Sheets that contain tantalum: mean nearest-neighbour distance, layer spacing and density of states near the Fermi level

The table lists mean nearest-neighbour distance, layer spacing and density of states near the Fermi level for 14 sheets that contain tantalum, all computed with rev-vdW-DF2 in VASP 6.6.1.

\begin{tabular}{lrrrr}
\hline
crystal & form & mean nearest-neighbour distance (Å) & layer spacing (Å) & DOS within 0.2 eV of the Fermi level (states/eV per atom) \\
\hline
Ta2PdS6 & 2 layers & 2.41 & 5.862 & 0.2 \\
Ta2PdSe6 & 2 layers & 2.54 & 6.228 & 0.2 \\
TaNbPdS6 & 2 layers & 2.41 & 5.857 & 0.2 \\
TaWMo2S8 & 2 layers & 2.41 & 6.040 & 0.3 \\
TaCrSe4 & 2 layers & 2.52 & 6.246 & 0.4 \\
TaSnSeS3 & 2 layers & 2.49 & 5.864 & 0.4 \\
TaSnSe4 & 2 layers & 2.61 & 6.034 & 0.4 \\
TaWS4 & 2 layers & 2.43 & 6.052 & 0.5 \\
HfTaTe4 & 4 layers & 2.83 & 6.740 & 0.5 \\
TaS2 & turned 180°, S over S & 2.47 & 6.483 & 0.5 \\
TaInPI & 2 layers & 2.62 & 9.841 & 0.6 \\
TaSe2 & 4 layers & 2.60 & 6.270 & 0.7 \\
Ta2Te & 2 layers & 2.88 & 10.915 & 0.7 \\
TaSeS & 2 layers & 2.52 & 6.269 & 0.8 \\
\hline
\end{tabular}

Where the mean nearest-neighbour distance is larger, the layer spacing is mostly larger as well. An exception: TaSnSe4 has a larger mean nearest-neighbour distance than TaS2 (2.61 Å, 2.47 Å), and still its layer spacing is smaller (6.034 Å, 6.483 Å). TaSnSe4 and TaInPI have nearly the same mean nearest-neighbour distance (2.61 Å, 2.62 Å) but clearly different layer spacing: 6.034 Å vs 9.841 Å.